The table lists band gaps for 9 crystals of space group P4/nmm that contain oxygen, calculated with mBJ in VASP 6.6.1. Before these calculations, the structures were relaxed with PBEsol. The mean atomic mass is fixed by the chemical formula rather than computed.

```
crystal,mean atomic mass (u),band gap (eV)
TaVO5,44.6,2.75
BaSrZrSnO6,53.1,3.68
YClO,46.8,6.18
NaLiO,15.3,6.24
Na2InH4ClO4,22.0,6.24
Na2ScH4ClO4,16.2,7.03
Na2GaH4ClO4,18.3,7.46
Na2AlH4ClO4,14.7,7.83
Na2BH4ClO4,13.4,8.16
```

Crystals with a higher mean atomic mass mostly have a smaller band gap. Na2GaH4ClO4 and NaLiO go against this. The mean atomic mass is 18.3 u for Na2GaH4ClO4 and 15.3 u for NaLiO, while the band gap is 7.46 eV for Na2GaH4ClO4 and 6.24 eV for NaLiO, so Na2GaH4ClO4 has the larger band gap despite its higher mean atomic mass.

Not all of the crystals listed here are necessarily possible to make, and calculations of this kind cannot tell. Some exist only on paper.